The table below gives the density, elastic constant C13 and formation energy of 15 crystals that contain aluminium, calculated with PET-OMAD-S in UPET 0.3.1.

```
crystal,structure,density (g/cm³),C13 (GPa),formation energy (eV/atom)
Al3InN4,I4/mmm,5.482,161.0,-0.8225
Sc3Al2GaN6,R3,3.817,120.9,-1.4092
ScAl3Ga2N6,P3m1,4.253,103.6,-1.2044
Sc4AlN5,I4/mmm,4.314,102.6,-1.8871
AlN,wurtzite,3.252,93.8,-1.4941
Al2GaInBN5,R3m,4.959,93.0,-0.6816
Ti2Al5W,P4/mmm,5.593,84.8,-0.2610
Zr4AlInN2,P-6m2,6.707,81.2,-1.2318
Al4SbAsN2,P-42m,4.176,76.2,-0.4691
ScAlP2,R-3m,3.250,70.7,-0.8980
GaAlAs2,I-42d,4.482,49.1,-0.3665
Al2SbAs,R3m,4.012,31.6,-0.2407
Al4Sb3As,R3m,4.135,29.3,-0.1709
Al2TeS2,I4_1md,3.275,14.8,-0.8538
LiAlPBr,R3m,2.558,8.7,-0.2313
```

The highest elastic constant C13 in the table belongs to Al3InN4 (161.0 GPa). The lowest elastic constant C13 belongs to LiAlPBr (8.7 GPa). The elastic constant C13 and the formation energy broadly move in opposite directions: entries whose elastic constant C13 is higher mostly have a formation energy that is lower. An exception is Ti2Al5W compared with Al2TeS2: although the elastic constant C13 of Ti2Al5W is higher (84.8 GPa against 14.8 GPa), its formation energy is higher (-0.2610 eV/atom against -0.8538 eV/atom). Al3InN4 and AlN also run against the tendency, in that the higher elastic constant C13 belongs to Al3InN4 (161.0 GPa, against 93.8 GPa for AlN), while the formation energy of Al3InN4, -0.8225 eV/atom, is higher than the -1.4941 eV/atom found for AlN.

It should be borne in mind that some of these crystals exist only on paper, as calculations such as these cannot establish whether each can be made.